Here you find 13 films with (10-10) faces, each with its density of states near the Fermi level, surface energy and mean nearest-neighbour distance. These numbers come from PBEsol calculations run in the unnamed code.

```
crystal,crystal structure,film,DOS within 0.2 eV of the Fermi level (states/eV per atom),surface energy (J/m²),mean nearest-neighbour distance (Å)
Pt2Si(10-10),P-62m,22.5 Å,0.233,1.742,2.40
ZrTa2C3(10-10),P-3m1,11.0 Å,0.283,3.957,2.11
LiC6(10-10),P6/mmm,7.5 Å,0.323,4.051,1.49
ZnGaAu(10-10),P-62m,12.5 Å,0.366,0.967,2.63
V2N3(10-10),P-3m1,9.6 Å,0.396,2.357,1.70
Li6ZnAg(10-10),R-3m,6.5 Å,0.414,0.718,2.66
AgPtBi2(10-10),P-3m1,7.7 Å,0.467,0.668,2.78
Hf2CO(10-10),R-3m,3.7 Å,0.644,2.616,2.09
Zr2InC(10-10),P6_3/mmc,8.7 Å,0.691,2.348,2.44
TaVC2(10-10),R-3m,4.4 Å,0.728,3.935,2.01
ZrVC2(10-10),R-3m,4.5 Å,0.805,3.685,2.01
CaMg2(10-10),P6_3/mmc,5.4 Å,0.862,0.697,3.17
PtRh(10-10),R-3m,3.9 Å,1.921,2.435,2.62
```

Looking at the surface energy column, the values range from 0.668 J/m² for AgPtBi2(10-10) up to 4.051 J/m² for LiC6(10-10). On the whole, a higher surface energy tends to come with a smaller mean nearest-neighbour distance. ZrTa2C3(10-10) and V2N3(10-10) go against this tendency. With a surface energy of 3.957 J/m², ZrTa2C3(10-10) is above V2N3(10-10) (2.357 J/m²), while the mean nearest-neighbour distance of ZrTa2C3(10-10), 2.11 Å, is larger than that of V2N3(10-10), 1.70 Å. If you take only the 6 crystals that contain carbon, the mean surface energy is 3.432 J/m², compared with 1.369 J/m² for the rest. V2N3(10-10) has a surface energy of 2.357 J/m² and Zr2InC(10-10) one of 2.348 J/m², nearly the same. The mean nearest-neighbour distance, however, comes out as 1.70 Å for V2N3(10-10) and 2.44 Å for Zr2InC(10-10).